## Calculated net spin moment per atom and degree of spin polarisation near the Fermi level for crystals of three elements

Calculations with PBE in the unnamed code were carried out for 15 crystals of three elements, and the resulting net spin moment per atom and degree of spin polarisation near the Fermi level are tabulated below. All structures had been relaxed with PBEsol before the values were calculated.

```
crystal	net moment per atom (μB)	degree of spin polarisation (%)
Co2SiGe (P2_1/m)	0.08	13.3
BaTiGa4 (P6/mmm)	0.21	30.0
NbVO4 (Cmmm)	0.30	82.4
FeCoTe2 (Imm2)	0.38	7.0
Ga2FeTe4 (P-42m)	0.55	48.2
Co2CuW (P3m1)	0.61	43.0
TaCo2Cu (P3m1)	0.73	47.0
TiCo2Cu (P3m1)	0.75	29.2
NbCo2Cu (P3m1)	0.75	47.6
LaMnZn2 (P4/mmm)	0.82	13.2
HfCo2Cu (P3m1)	0.82	42.2
CrCuTe2 (P4/mmm)	0.89	40.2
MnGaNi2 (Heusler)	1.01	33.1
MnCuTe2 (P4/mmm)	1.02	7.8
MnFeNi6 (Fm-3m)	1.23	32.8
```

The net spin moment per atom and the degree of spin polarisation near the Fermi level do not appear to be related in any clear way here.